This table holds surface energy and mean nearest-neighbour distance for 11 films that contain aluminium. The values come from PET-OMat-S calculations run in UPET.

| crystal | crystal structure | film | surface energy (J/m²) | mean nearest-neighbour distance (Å) |
|---|---|---|---|---|
| Al5As4P(100) | Imm2 | 6.0 Å | 0.8 | 2.42 |
| GaAlP2(110) | Pmc2_1 | 10.0 Å | 0.7 | 2.34 |
| Al2GaPtRu2(100) | Cmmm | 4.2 Å | 1.9 | 2.59 |
| AlGa2InP4(010) | Cm | 5.9 Å | 0.7 | 2.38 |
| MnAlNiPd(110) | P4mm | 4.2 Å | 1.5 | 2.47 |
| AlCuSe2(110) | I-42d | 3.9 Å | 0.3 | 2.36 |
| Al2CoCu(110) | P4/mmm | 8.1 Å | 1.5 | 2.46 |
| AlAg3(100) | Pmmn | 6.9 Å | 0.8 | 2.85 |
| AlRu2Mo(110) | Heusler | 8.6 Å | 2.2 | 2.56 |
| Al2CoNi(100) | I4/mmm | 8.1 Å | 1.8 | 2.44 |
| AlIn2P3(11-20) | P3m1 | 6.1 Å | 0.7 | 2.45 |

The surface energy ranges from 0.3 J/m² for AlCuSe2(110) up to 2.2 J/m² for AlRu2Mo(110). Crystals with a higher surface energy mostly have a larger mean nearest-neighbour distance as well. The tendency does not hold for Al2CoNi(100) and AlAg3(100). The surface energy of Al2CoNi(100) is higher, at 1.8 J/m² against 0.8 J/m², but its mean nearest-neighbour distance is smaller: 2.44 Å against 2.85 Å. A mean surface energy of 0.7 J/m² holds for the 4 crystals that contain phosphorus, compared with 1.4 J/m² for the others.